The following table collects calculated elastic constant C12, elastic constant C33 and shear modulus for 14 crystals of space group R-3m. We obtain them with PET-MAD-S 1.6 in UPET 0.3.1. We take the mean atomic mass from the chemical formula. No calculation is needed for it.

```
crystal   mean atomic mass (u)  C12 (GPa)  C33 (GPa)  shear modulus (GPa)
AlGa4N5                   37.6        143        571               158.33
Ta4V3C7                   68.6        124        373               157.34
Ge3Sn3N8                  49.0        124        456               119.24
Ga2CS                     45.9         82        309                83.16
Tl2CS                    113.2         60        146                32.93
In2CS                     68.4         57        209                57.77
KLuF4                     48.3         54         86                30.75
Cd2SeS                    84.0         51        116                32.77
CsLuF4                    64.0         49        112                26.46
YHf2                     148.6         38        135                43.19
Sc4Te2Se                  73.4         35        103                30.07
SrZrSb2                  105.6         23         80                30.67
BaSr4Al9                  52.2         20         86                33.37
Ba5Al9                    66.4         18         71                27.74
```

The lowest shear modulus belongs to CsLuF4 (26.46 GPa), the highest shear modulus to AlGa4N5 (158.33 GPa). Crystals with a higher shear modulus mostly have a higher elastic constant C33 as well. SrZrSb2 runs against this tendency: its shear modulus is higher than that of CsLuF4 (30.67 GPa against 26.46 GPa), yet its elastic constant C33 is lower (80 GPa against 112 GPa). Each step down the group lowers the shear modulus, as the series Ga2CS 83.16 GPa, In2CS 57.77 GPa, Tl2CS 32.93 GPa shows.